**Data on electron affinity, surface energy, band gap and ionisation energy for films that contain oxygen**

Values of electron affinity, surface energy, band gap and ionisation energy are given for 13 films that contain oxygen. All were calculated with PBE in CP2K 2026.2.

```
crystal	crystal structure	film	electron affinity (eV)	surface energy (J/m²)	band gap (eV)	ionisation energy (eV)
Lu2Si3N4O3(100)	P-42_1m	3.8 Å	2.875	1.72	2.51	5.389
Y2Si2O7(110)	C2/m	10.7 Å	2.086	0.93	4.25	6.338
CO2(101)	P4_12_12	9.9 Å	4.846	-0.37	4.66	9.503
ZnWO4(001)	P2/c	10.0 Å	4.473	0.77	3.31	7.779
CsLiTeO4(100)	I-4	6.0 Å	3.144	0.22	3.12	6.263
TaAlO4(110)	I4_1md	6.9 Å	4.508	1.07	3.45	7.961
HfO2(101)	P4_2/nmc	11.9 Å	2.627	1.27	4.25	6.882
AlInO3(11-20)	R3m	6.6 Å	4.977	1.15	1.51	6.483
CaPbO2(100)	Pmma	4.9 Å	1.606	0.28	2.08	3.681
AlGaO3(10-11)	R-3	8.1 Å	4.671	1.66	2.55	7.224
SnSiO4(110)	I4_1/amd	7.0 Å	6.134	0.96	1.68	7.814
LaNbO4(001)	I4_1/a	8.8 Å	2.987	0.65	3.90	6.886
LaNO4(110)	I4_1/amd	5.0 Å	3.227	0.45	2.74	5.964
```

The table shows a tendency for the ionisation energy to be higher in crystals whose electron affinity is larger. The tendency does not hold in every case. Compare AlInO3(11-20) and ZnWO4(001): the former has the larger electron affinity (4.977 eV against 4.473 eV), but its ionisation energy is lower (6.483 eV against 7.779 eV). For the 3 entries that contain aluminium, the mean electron affinity is 4.719 eV, compared with 3.401 eV for all other entries. Across the table, the electron affinity ranges from 1.606 eV for CaPbO2(100) to 6.134 eV for SnSiO4(110).